Crystals that contain indium: longitudinal speed of sound and static permittivity

In this table, 14 crystals that contain indium appear with their longitudinal speed of sound and static permittivity. None of the numbers were measured. All were calculated with PBE in VASP.

```
crystal              longitudinal speed of sound (km/s)  static relative permittivity
YScInN3 (Imm2)                                     6.94                          62.3
Sc2AlInN4 (P2/m)                                   8.15                          63.1
Mg2In2O5 (P6_3/mmc)                                6.12                          14.3
AlInO3 (R3m)                                       7.29                          10.6
Al2GaInN4 (Pm)                                     7.59                          10.5
ScGaIn2O6 (P-6m2)                                  6.49                          15.3
ScGaIn2O6 (R3)                                     6.47                          16.7
Al3InN4 (P-43m)                                    8.27                           9.7
MgIn2O4 (spinel)                                   6.05                           9.7
ScInGe2O7 (C2)                                     6.49                          15.0
YScIn2N4 (Pmm2)                                    6.54                          66.5
ScAl2InN4 (P-42m)                                  7.58                          10.9
AlInO3 (R3c)                                       7.01                          14.2
NaInF4 (R-3m)                                      4.56                           9.5
```

As far as this table goes, longitudinal speed of sound does not follow static permittivity in any clear way. At the top end of the static permittivity range stands YScIn2N4 with 66.5. The bottom end is NaInF4 with 9.5.